**Calculated elastic constant C13 and longitudinal speed of sound for crystals of space group P6_3mc**

Below you will find 11 crystals of space group P6_3mc with their elastic constant C13 and longitudinal speed of sound, all of them computed with SevenNet-l3i5+D3(BJ) in SevenNet.

```
crystal,C13 (GPa),longitudinal speed of sound (km/s)
TiSiC2,114,8.2
Ga2InN3,87,6.3
SiC,97,10.9
Ga2InAs3,36,4.1
Ga2InSb3,26,3.2
MgHgSe2,31,3.3
HgS,43,3.1
CdS,45,4.0
HgCdSe2,37,3.1
MgS,44,6.4
ZnS,48,5.3
```

In the series ZnS 5.3 km/s, CdS 4.0 km/s, HgS 3.1 km/s, only one element changes, moving down a group of the periodic table, and the longitudinal speed of sound falls at every step. Crystals with a higher longitudinal speed of sound mostly have a higher elastic constant C13 as well.

Compare MgHgSe2 and HgS: the longitudinal speed of sound is higher for MgHgSe2 (3.3 km/s, against 3.1 km/s), but the elastic constant C13 is lower (31 GPa, against 43 GPa). A further case is MgS compared with ZnS. Their longitudinal speed of sound values are 6.4 km/s and 5.3 km/s, so the higher longitudinal speed of sound belongs to MgS, while their elastic constant C13 values are 44 GPa and 48 GPa, which means the elastic constant C13 of MgS is lower. On average, the longitudinal speed of sound is 3.2 km/s for the 3 crystals that contain mercury and 6.0 km/s for the remaining ones. Ga2InN3 and MgS are a useful pair here: almost the same longitudinal speed of sound (6.3 km/s versus 6.4 km/s), but a clearly different elastic constant C13 (87 GPa versus 44 GPa).